### Table of work function and density of states near the Fermi level for films that contain tellurium

Using VASP 6.6.1 with PBEsol, I obtained work function and density of states near the Fermi level for 10 films that contain tellurium. These are listed in the table.

\begin{tabular}{lrrrr}
\hline
crystal & crystal structure & film & work function (eV) & DOS within 0.2 eV of the Fermi level (states/eV per atom) \\
\hline
PdTeSe(11-20) & P3m1 & 5.9 Å & 4.97 & 0.30 \\
Pt6Te5S(010) & Cm & 17.5 Å & 4.83 & 0.44 \\
SnTeSe(11-20) & P3m1 & 8.3 Å & 4.83 & 0.45 \\
PdTe(11-20) & – & 10 Å, Pd at the surface & 4.68 & 0.58 \\
AlInTeC(11-20) & R3m & 5.3 Å & 4.32 & 0.61 \\
Hf5Te2Se3(11-20) & – & 9 Å, Te at the surface & 3.70 & 0.64 \\
Cs2SnPbTe4(100) & – & 7 Å, Cs at the surface & 1.56 & 0.71 \\
NiTe(11-20) & NiAs type & 6.0 Å & 4.71 & 0.72 \\
Ti5Te2Se2(110) & C2/m & 6.7 Å & 3.66 & 1.11 \\
Ce2TeS(001) & – & 12 Å, S at the surface & 2.41 & 3.86 \\
\hline
\end{tabular}

The highest density of states near the Fermi level in the table belongs to Ce2TeS(001) (3.86 states/eV per atom), the lowest to PdTeSe(11-20) (0.30 states/eV per atom). Sorting by work function shows a tendency: the crystals with a larger work function mostly have a lower density of states near the Fermi level. This does not hold for NiTe(11-20) and AlInTeC(11-20). Although NiTe(11-20) has the larger work function (4.71 eV against 4.32 eV), its density of states near the Fermi level of 0.72 states/eV per atom is higher than that of AlInTeC(11-20), 0.61 states/eV per atom.